## Table of work function and surface energy: films with (111) faces that contain gold

Calculated with PBE in VASP 6.6.1, the work function and surface energy of 7 films with (111) faces that contain gold are collected in the table below.

| crystal | crystal structure | film | work function (eV) | surface energy (J/m²) |
|---|---|---|---|---|
| AuPt3(111) | Cu3Au type | 9.3 Å | 5.598 | 1.20 |
| Cu3Au(111) | Cu3Au type | 11.0 Å | 4.850 | 1.10 |
| Au(111) | bcc | 4.8 Å | 5.551 | 0.86 |
| CdAu3(111) | Cu3Au type | 7.3 Å | 4.795 | 0.60 |
| Ga2Au(111) | antifluorite | 3.6 Å | 4.194 | 0.50 |
| In2Au(111) | antifluorite | 15.5 Å | 3.861 | 0.46 |
| AuBi2(111) | fluorite | 8.2 Å | 3.993 | 0.41 |

Where the surface energy is higher, the work function is usually larger too. Cu3Au(111) and Au(111) run against this tendency: Cu3Au(111) has the higher surface energy (1.10 J/m² against 0.86 J/m²), yet its work function is smaller, 4.850 eV against 5.551 eV. At 5.598 eV, the work function of AuPt3(111) is the largest in the set, and at 3.861 eV, that of In2Au(111) is the smallest.